We calculated the distance to the site's neighbours, maximum gap near the Fermi level and substitution energy of 8 point defects in crystals that contain silver with r2SCAN+D3(BJ). The runs were done in the unnamed plane-wave code. The table below collects the results.

```
crystal     crystal structure                      defect  mean distance to neighbours (Å)  max. gap near the Fermi level (eV)  substitution energy (eV)
Ga2AgAsSe2              I-4m2  Zn-doped, cell of 30 atoms                           2.4361                               0.502                     0.489
AgBC4N4                 P-43m  Se-doped, cell of 40 atoms                           1.6869                               2.477                     2.882
MgInAg2F7                Imma  Tl-doped, cell of 44 atoms                           2.1709                               1.435                     3.312
GaCd2AgTe4              I-42m  Al-doped, cell of 32 atoms                           2.6223                               1.086                    −0.406
AgNO2                    Imm2   C-doped, cell of 32 atoms                           1.2351                               0.442                    −1.351
ZnAg2SiS4                  Pc  As-doped, cell of 32 atoms                           2.4561                               1.488                     2.153
Ag2BiO3                    Pc  Hg-doped, cell of 24 atoms                           2.0314                               0.664                     0.058
CsAgC2               P4_2/mmc  As-doped, cell of 32 atoms                           1.7336                               1.718                     1.568
```

We observe a positive trend between the substitution energy and the maximum gap near the Fermi level. Exceptions may occur. Zn-doped Ga2AgAsSe2 and Al-doped GaCd2AgTe4 run against this trend. Zn-doped Ga2AgAsSe2 has the higher substitution energy (0.489 eV against −0.406 eV). Yet its maximum gap near the Fermi level is smaller (0.502 eV against 1.086 eV). Among these crystals, the substitution energy is highest for Tl-doped MgInAg2F7 (3.312 eV). It is lowest for C-doped AgNO2 (−1.351 eV).